Calculated band gap and density for crystals that contain nitrogen

For 14 crystals that contain nitrogen, band gap and density were calculated with LAK in VASP. The table sums up what came out.

```
crystal       structure  band gap (eV)  density (g/cm³)
Si2GeN4          P2_1/m            4.4              3.9
Al3Ga2InN6         P31m            2.9              4.9
Ge3N4             Fd-3m            2.8              6.4
Sr3BiN            Pm-3m            0.4              5.5
TaN           NiAs type            0.0             14.8
TaNbCN               Pm            0.0             10.9
W5Mo2N7           P-6m2            0.0             13.8
ZnGeN2             P3m1            0.0              5.7
Cr3GaN            Pm-3m            0.0              7.0
Hf2TiN3            C2/m            0.0             11.0
Ti3MoN4           P-6m2            0.0              6.1
HfTiN2           P4/mmm            0.0              9.7
Ta3WN2             Imm2            0.0             15.8
Ga3B2SbAs3N3       P31m            0.0              5.5
```

In most cases a larger band gap goes along with a lower density. Ge3N4 and Ga3B2SbAs3N3 are a case where it does not hold. Ge3N4 has 2.8 eV for band gap and Ga3B2SbAs3N3 has 0.0 eV, yet the density of Ge3N4 is higher, at 6.4 g/cm³ against 5.5 g/cm³. For density, the mean is 13.8 g/cm³ across the 3 crystals that contain tantalum and 7.2 g/cm³ across the others.